# Properties of crystals of space group P3m1 that contain arsenic: density and lattice parameter a

The table lists the density and lattice parameter a of 10 crystals of space group P3m1 that contain arsenic, as calculated with MACE-MPA-0+D3(BJ) in MACE 0.3.16. Unlike the other columns, the mean atomic mass follows from the formula alone.

```
crystal     density (g/cm³)   a (Å)  mean atomic mass (u)
CuAsPCl                4.66  3.5105                    51
Al6SbAs5               3.86  4.0477                    55
Al2GaAs3               4.23  4.0139                    58
Al2SbAs                4.08  4.1452                    63
AlGa2As3               4.74  4.0156                    65
Ga3AlAs4               4.85  4.0099                    67
In3AsP2                4.97  4.2315                    80
ZrAsBr                 5.33  3.7807                    82
In2AsP                 5.12  4.2452                    84
Ga2InSbAs2             5.42  4.2298                    88
```

The density ranges from 3.86 g/cm³ for Al6SbAs5 to 5.42 g/cm³ for Ga2InSbAs2. Crystals with a higher density mostly have a higher mean atomic mass as well.

Not all crystals follow this pattern. For CuAsPCl, the density is 4.66 g/cm³ and thus higher than the 4.08 g/cm³ of Al2SbAs, while the mean atomic mass of CuAsPCl (51 u) is lower than that of Al2SbAs (63 u). The heavier atoms of Al2SbAs are outweighed by the room they take up, with a volume per atom of 25.53 Å³ against 18.24 Å³ for CuAsPCl. As density is mean atomic mass over volume per atom, Al2SbAs is the less dense of the two.